**Computed maximum zone-centre phonon frequency without LO shift and volume per atom of crystals that contain mercury**

This table covers 15 crystals that contain mercury. Their maximum zone-centre phonon frequency without LO shift and volume per atom were obtained from calculations with PBE in VASP 6.6.1.

```
crystal         structure  max. phonon at Γ, no LO shift (cm⁻¹)  volume per atom (Å³)
HgZnTe2            P6_3mc                                177.20                 33.11
CdHgSeS               R3m                                241.36                 28.39
HgZnTe2             P-4m2                                157.05                 33.03
HgAs2O6             P-31m                                684.29                 12.09
InHg                 R-3m                                106.13                 27.34
Na2HgO2            I4/mmm                                596.08                 16.24
HgSe2                Pa-3                                251.93                 27.02
CdHgTeS              P3m1                                239.38                 31.52
Zn3HgS4              P3m1                                320.81                 21.76
HgSiAsN              P3m1                                876.54                 19.36
HgZnTe2               R3m                                161.72                 33.12
RbHgCl3  cubic perovskite                                205.56                 30.84
ZnHgSe2              P3m1                                192.55                 27.11
HgSnCO                R3m                                564.84                 17.25
Hg2TeS             P4/mmm                                153.04                 25.60
```

Of all entries, the highest maximum zone-centre phonon frequency without LO shift belongs to HgSiAsN (876.54 cm⁻¹) and the lowest maximum zone-centre phonon frequency without LO shift to InHg (106.13 cm⁻¹). Where the maximum zone-centre phonon frequency without LO shift is higher, the volume per atom is usually smaller. Take CdHgTeS and Hg2TeS. The maximum zone-centre phonon frequency without LO shift of CdHgTeS is higher, 239.38 cm⁻¹ against 153.04 cm⁻¹, but its volume per atom, 31.52 Å³, is larger than that of Hg2TeS, 25.60 Å³. HgZnTe2 (P6_3mc) is a further exception when compared with InHg. Its maximum zone-centre phonon frequency without LO shift is higher, 177.20 cm⁻¹ versus 106.13 cm⁻¹, but its volume per atom is larger, 33.11 Å³ versus 27.34 Å³. The mean maximum zone-centre phonon frequency without LO shift is 615.07 cm⁻¹ for the 3 crystals that contain oxygen and 256.94 cm⁻¹ for all other crystals in the table.